**Crystals of space group I4_1md compared by mean nearest-neighbour distance and formation energy**

For 7 crystals of space group I4_1md, the mean nearest-neighbour distance and formation energy were calculated with PBEsol in VASP 6.6.1. The results are listed in the table below.

| crystal | mean nearest-neighbour distance (Å) | formation energy (eV/atom) |
|---|---|---|
| TaCrO4 | 1.9427 | -2.5468 |
| TaMoO4 | 1.9821 | -2.3901 |
| ZrRuO4 | 1.9823 | -2.2056 |
| TaWO4 | 1.9903 | -2.3382 |
| YAgSeO | 2.3284 | -1.5093 |
| NbP | 2.5172 | -1.1039 |
| LaAlPb | 2.9092 | -0.4024 |

The formation energy is highest for LaAlPb (-0.4024 eV/atom) and lowest for TaCrO4 (-2.5468 eV/atom). Crystals with a higher formation energy tend to have a larger mean nearest-neighbour distance.

Compare ZrRuO4 (formation energy -2.2056 eV/atom, mean nearest-neighbour distance 1.9823 Å) with TaWO4 (formation energy -2.3382 eV/atom, mean nearest-neighbour distance 1.9903 Å). The formation energy is higher for ZrRuO4, but the mean nearest-neighbour distance is smaller, contrary to the tendency. Among the 3 crystals that contain tantalum, the formation energy averages -2.4250 eV/atom, and among the others it averages -1.3053 eV/atom. The members of the series TaCrO4 -2.5468 eV/atom, TaMoO4 -2.3901 eV/atom, TaWO4 -2.3382 eV/atom differ in a single element, taken from successive periods of one group. The formation energy grows from each member to the next.